Calculated band gaps for 7 crystals of space group P4/mmm that contain bromine are tabulated here. Method: LAK, program: VASP 6.6.1. Before these runs, all structures were relaxed using PBE. The atomic mass column is taken from the formula and was not calculated.

| crystal | band gap (eV) | mean atomic mass (u) |
|---|---|---|
| CsBaBr2Cl | 4.51 | 93.1 |
| LiTlBr2 | 2.52 | 92.8 |
| CsPbBr2Cl | 2.48 | 107.1 |
| LiInBr2 | 1.73 | 70.4 |
| K2SnPbBr6 | 1.50 | 88.4 |
| CsSnBr2Cl | 1.06 | 89.4 |
| CsRbSn2Br6 | 1.06 | 93.5 |

The band gap and the mean atomic mass show no clear relation in this table.